## Calculated band gap and formation energy of crystals that contain gallium

The table lists band gap and formation energy for 7 crystals that contain gallium, calculated with PBE in Quantum ESPRESSO. The formula alone fixes the mean atomic mass, so no calculation enters that column.

```json
[
  {"crystal": "GaSe (NiAs type)", "band gap (eV)": 0.00, "mean atomic mass (u)": 74, "formation energy (eV/atom)": -0.3519},
  {"crystal": "GaCu (P3m1)", "band gap (eV)": 0.00, "mean atomic mass (u)": 67, "formation energy (eV/atom)": 0.0366},
  {"crystal": "Sc3GaO6 (Cm)", "band gap (eV)": 3.67, "mean atomic mass (u)": 30, "formation energy (eV/atom)": -3.0129},
  {"crystal": "Na2GaCoO4 (P-3m1)", "band gap (eV)": 1.09, "mean atomic mass (u)": 30, "formation energy (eV/atom)": -1.5044},
  {"crystal": "GaInSbN (R3m)", "band gap (eV)": 0.00, "mean atomic mass (u)": 80, "formation energy (eV/atom)": 0.1426},
  {"crystal": "Ga2In3BN6 (P3m1)", "band gap (eV)": 0.15, "mean atomic mass (u)": 48, "formation energy (eV/atom)": 0.0332},
  {"crystal": "Al3GaIn2N6 (P31c)", "band gap (eV)": 1.41, "mean atomic mass (u)": 39, "formation energy (eV/atom)": -0.6540}
]
```

Of all entries, Sc3GaO6 shows the lowest formation energy, -3.0129 eV/atom, and GaInSbN the highest formation energy, 0.1426 eV/atom. As a rule, where the mean atomic mass is higher, the formation energy is higher too. Compare GaSe with GaCu: the mean atomic mass of GaSe is higher at 74 u (against 67 u), but its formation energy of -0.3519 eV/atom is lower than the 0.0366 eV/atom of GaCu. Splitting the table gives a mean formation energy of -0.1594 eV/atom for the 3 crystals that contain indium and -1.2082 eV/atom for the rest.